**Results for crystals that contain oxygen: density and mean nearest-neighbour distance**

In the table, calculated values of the density and mean nearest-neighbour distance are given for 8 crystals that contain oxygen. The calculations were performed with SevenNet at the SevenNet-l3i5 level. The column for the mean atomic mass is given by the formula and does not depend on the calculations.

| crystal | structure | mean atomic mass (u) | density (g/cm³) | mean nearest-neighbour distance (Å) |
|---|---|---|---|---|
| Ce2SO2 | P-3m1 | 69 | 6.210 | 2.49 |
| BaSrHfTiO6 | Pmmm | 55 | 6.676 | 2.18 |
| Ca2HfTeO6 | C2/m | 48 | 5.862 | 2.14 |
| ZrHf2Pb3O9 | Amm2 | 81 | 9.083 | 2.12 |
| Ca6Ti2CoPdO12 | R32 | 32 | 4.153 | 2.10 |
| NaLiTiCoO4 | Cm | 25 | 4.015 | 2.04 |
| Sr2ZrSi2O8 | P4bm | 35 | 3.865 | 1.83 |
| GeO2 | P4_32_12 | 35 | 3.661 | 1.76 |

Crystals with a larger mean nearest-neighbour distance tend to have a higher density as well. Ce2SO2 goes against this: its mean nearest-neighbour distance is larger than that of ZrHf2Pb3O9 (2.49 Å against 2.12 Å), yet its density is lower (6.210 g/cm³ against 9.083 g/cm³). The mean nearest-neighbour distance ranges from 1.76 Å for GeO2 to 2.49 Å for Ce2SO2. The mean nearest-neighbour distance of Ca2HfTeO6, 2.14 Å, is close to that of ZrHf2Pb3O9, 2.12 Å. The density, however, is 5.862 g/cm³ for Ca2HfTeO6 and 9.083 g/cm³ for ZrHf2Pb3O9.